Ionisation energy, minimum direct gap and electron affinity of films with (010) faces

This table covers 12 films with (010) faces and gives ionisation energy, minimum direct gap and electron affinity for each. The values come from LDA calculations run in GPAW 26.7.0. PBE was used for the relaxation that preceded these calculations.

| crystal | crystal structure | film | ionisation energy (eV) | minimum direct gap (eV) | electron affinity (eV) |
|---|---|---|---|---|---|
| HfO2(010) | Pca2_1 | 15.2 Å | 7.40 | 3.49 | 4.0 |
| AlH3(010) | Pnnm | 7.4 Å | 6.85 | 2.56 | 4.3 |
| Al4GaAsP4(010) | Cm | 3.9 Å | 6.04 | 2.14 | 4.0 |
| Ta2O5(010) | Pmmn | 19.7 Å | 5.96 | 1.85 | 5.1 |
| Zn2Hg3Te4Se(010) | Cm | 4.5 Å | 5.42 | 1.64 | 3.8 |
| SnSiO4(010) | Cmmm | 6.5 Å | 7.72 | 1.43 | 6.3 |
| Ge3TeSeS(010) | Cm | 8.0 Å | 5.08 | 1.14 | 4.1 |
| ZnCdHgTe3(010) | Imm2 | 9.2 Å | 5.36 | 0.96 | 4.4 |
| GeSnSb2Te5(010) | Cm | 6.2 Å | 4.66 | 0.85 | 3.9 |
| Ba3Cd2Sb4(010) | C2/m | 4.9 Å | 3.49 | 0.64 | 3.1 |
| GaInN2(010) | Pmc2_1 | 11.8 Å | 5.47 | 0.51 | 5.0 |
| Nb2Se3(010) | P2_1/m | 5.2 Å | 5.02 | 0.29 | 4.7 |

The minimum direct gap ranges from 0.29 eV for Nb2Se3(010) to 3.49 eV for HfO2(010). Crystals with a larger minimum direct gap tend to have a higher ionisation energy.

Al4GaAsP4(010) breaks the tendency. With 2.14 eV, its minimum direct gap is larger than the 1.43 eV of SnSiO4(010). Its ionisation energy of 6.04 eV is lower than the 7.72 eV of SnSiO4(010). The crystals that contain oxygen, 3 of them, have a mean minimum direct gap of 2.26 eV. For those that do not, it is 1.19 eV.